## Crystals that contain sulfur: minimum direct gap and effective hole mass

The table below lists the minimum direct gap and effective hole mass of 6 crystals that contain sulfur, all calculated with RPBE in VASP.

```
crystal,structure,minimum direct gap (eV),hole mass (mₑ)
NaYS2,R-3m,3.23,0.612
KYS2,R-3m,3.20,0.622
RbYS2,R-3m,3.11,0.625
YTlS2,R-3m,2.66,0.391
Sc2SO2,I4/mmm,2.29,0.658
Al2SeS,Pmn2_1,1.86,0.781
```

Of the crystals in the table, Al2SeS has the largest effective hole mass (0.781 mₑ) and YTlS2 the smallest effective hole mass (0.391 mₑ). As a rough guide, the crystals whose minimum direct gap is larger are mostly the ones whose effective hole mass is smaller. Compare KYS2 with YTlS2: the minimum direct gap is 3.20 eV for KYS2 and 2.66 eV for YTlS2, so KYS2 has the larger minimum direct gap. Even so, its effective hole mass of 0.622 mₑ is larger than the 0.391 mₑ of YTlS2.